**Crystals that contain potassium and their band gaps**

We use VASP 6.6.1 with r2SCAN+D3(BJ) to calculate the band gaps of 9 crystals that contain potassium. The table shows the results. Before these calculations, we relax the crystal structures with PBEsol. The formula of each crystal fixes its mean atomic mass, so this column is not a result of the calculations.

| crystal | mean atomic mass (u) | band gap (eV) |
|---|---|---|
| KBi2 (I4_1/amd) | 152.4 | 0.000 |
| K2CuBiF6 (P4/mmm) | 46.5 | 0.000 |
| RbKBi4 (I-4m2) | 160.1 | 0.000 |
| KInH2O2 (C2) | 31.3 | 0.478 |
| K2Sn2O3 (I2_13) | 51.9 | 1.404 |
| KZn2BO3F2 (R32) | 29.6 | 3.919 |
| K5Br2Cl3 (Immm) | 46.2 | 5.322 |
| KLaF4 (P-6m2) | 42.3 | 5.431 |
| KBe2BO3F2 (R32) | 17.1 | 6.858 |

As a rule, the table shows a lower mean atomic mass for crystals whose band gap is larger. Compared with KInH2O2, K5Br2Cl3 goes against the trend. It has a larger band gap, 5.322 eV instead of 0.478 eV, and still its mean atomic mass of 46.2 u is higher than the 31.3 u of KInH2O2. If we split the table, the 3 crystals that contain bismuth reach a mean band gap of 0.000 eV, and the rest reach 3.902 eV.